### Crystals that contain calcium: Poisson's ratio and Grüneisen parameter

Calculated values of Poisson's ratio and Grüneisen parameter are tabulated for 13 crystals that contain calcium. The method is PET-OMAD-S and the program UPET 0.3.1.

```
crystal     structure  Poisson's ratio  Grüneisen parameter at 300 K
Ca3Tl2Cd        P-3m1             0.25                           1.6
CaHg        CsCl type             0.26                           1.8
SrCa3Te4        Pm-3m             0.22                           1.8
SrCa2BiN       P4/mmm             0.17                           1.6
BaCa3S4         Pm-3m             0.24                           1.6
Ca2Sb          I4/mmm             0.20                           1.3
Sr5CaBi2N2     I4/mmm             0.16                           1.1
Ca2MgC3N6        C2/m             0.37                           1.1
Ca2BrN           R-3m             0.23                           1.5
CaGe2       CdI2 type             0.28                           1.2
CaPd        CsCl type             0.36                           1.7
Ca5Se4S          Immm             0.23                           1.5
CaMgCdSb2        P3m1             0.26                           1.3
```

Across this table, the Poisson's ratio gives no clear guide to the Grüneisen parameter.